**Crystals that contain oxygen and their computed densities of states near the Fermi level**

We computed densities of states near the Fermi level with LDA in Quantum ESPRESSO for 9 crystals that contain oxygen, and the table gives the results. The geometries come from an earlier relaxation with PBE. The mean atomic mass column is not a result of the calculations but follows from the formula.

\begin{tabular}{lrr}
\hline
crystal & DOS within 0.2 eV of the Fermi level (states/eV per atom) & mean atomic mass (u) \\
\hline
Li4NbO4 (I4/m) & 0.03 & 21 \\
CuSO4 (F-43m) & 0.99 & 27 \\
NbGeO4 (Cmmm) & 0.26 & 38 \\
ZrNbO4 (P-4m2) & 0.64 & 41 \\
PdO2 (rutile) & 0.83 & 46 \\
LaTiO3 (cubic perovskite) & 0.40 & 47 \\
BaSrTiRuO6 (P4mm) & 0.39 & 47 \\
Ba2TiRuO6 (P4/mmm) & 0.42 & 52 \\
Ba2TiTaO6 (P4/mmm) & 0.23 & 60 \\
\hline
\end{tabular}

The density of states near the Fermi level and the mean atomic mass appear to vary independently across this table. The density of states near the Fermi level runs from 0.03 states/eV per atom for Li4NbO4 up to 0.99 states/eV per atom for CuSO4.